## Density and band gap for a set of crystals that contain oxygen

The table lists the density and band gap of 13 crystals that contain oxygen, calculated with LDA in SIESTA. The mean atomic mass follows directly from each formula.

\begin{tabular}{lrrr}
\hline
crystal & density (g/cm³) & band gap (eV) & mean atomic mass (u) \\
\hline
MgPbO2 (P4/nmm) & 6.338 & 1.684 & 65.88 \\
SnPbO2 (P4/nmm) & 8.114 & 0.348 & 89.48 \\
NaTaO3 (P4/mbm) & 7.268 & 2.188 & 50.39 \\
MgCrO2 (R-3m) & 5.124 & 0.000 & 27.07 \\
Na2TaNbO6 (R-3) & 6.012 & 2.304 & 41.58 \\
Mg2Zn3O5 (R3m) & 4.687 & 1.580 & 32.47 \\
ScAgO3 (P6\_3cm) & 5.605 & 0.000 & 40.16 \\
Ti2SnPbO6 (P4/mmm) & 7.323 & 1.156 & 51.76 \\
NaLiTa2Ge2O10 (C2) & 6.044 & 3.276 & 43.57 \\
CdGeBr2O2 (Pmm2) & 5.750 & 0.000 & 62.81 \\
Sr2AlSbO6 (Fm-3m) & 6.059 & 2.027 & 42.00 \\
SiO2 (Pbcn) & 4.403 & 5.858 & 20.03 \\
Ca2NbFeO6 (P4/mmm) & 4.794 & 0.000 & 32.49 \\
\hline
\end{tabular}

Density and mean atomic mass tend to rise together, with a higher density mostly paired with a higher mean atomic mass. Compare Sr2AlSbO6 with CdGeBr2O2: density 6.059 g/cm³ against 5.750 g/cm³, mean atomic mass 42.00 u against 62.81 u. The density of Sr2AlSbO6 is higher, and still its mean atomic mass is lower. CdGeBr2O2 has heavier atoms than Sr2AlSbO6 and is still less dense. Each atom of CdGeBr2O2 occupies 18.1 Å³, each atom of Sr2AlSbO6 only 11.5 Å³, and this difference in volume decides the density. The mean density is 7.258 g/cm³ among the 3 crystals that contain lead and 5.575 g/cm³ among the rest. As a rule, LDA underestimates band gaps relative to measurement.